A table of effective electron mass and mean nearest-neighbour distance for crystals that contain oxygen

We report the effective electron mass and mean nearest-neighbour distance of 21 crystals that contain oxygen, calculated at the PBEsol level with Quantum ESPRESSO.

```
crystal    structure  electron mass (mₑ)  mean nearest-neighbour distance (Å)
HfTiPb2O6     P4/mmm                 0.3                               2.1428
TaSbO5          Amm2                 0.5                               1.9297
ZrGeO4            Pc                 0.9                               1.8696
GaCuO2      P6_3/mmc                 0.5                               1.8805
ZnCdSi2O6         R3                 0.3                               1.8401
V2O5            Pmmn                 2.7                               1.6916
SiGeSn2O8       Immm                 0.2                               1.8627
ScAlGa2O6         Cm                 0.3                               1.9007
Mg2ZrTiO6     P4/mmm                 0.3                               2.1014
ZnCdC2O6         R32                 0.7                               1.4704
LaYAl2O6       Fm-3m                 0.5                               2.0189
SrCaTi2O6      Fm-3m                 0.5                               2.0945
SiGeO4         F-43m                 0.5                               1.6283
KLaTi2O6        Pmm2                 0.6                               2.0859
HfCd2SiO6         Cm                 0.3                               1.9533
SiO2           Fd-3m                 0.6                               1.6097
La4Y2O9         C2/m                 1.2                               2.3186
LiTa2CuO6         R3                 0.8                               1.9582
SnO2          P6_222                 0.4                               1.9378
TiGe2SnO8       Cmmm                 0.9                               1.9201
BaCO3            R3m                 0.9                               1.5763
```

We find the smallest mean nearest-neighbour distance for ZnCdC2O6, 1.4704 Å, and the largest for La4Y2O9, 2.3186 Å. In this set, mean nearest-neighbour distance and effective electron mass appear unrelated.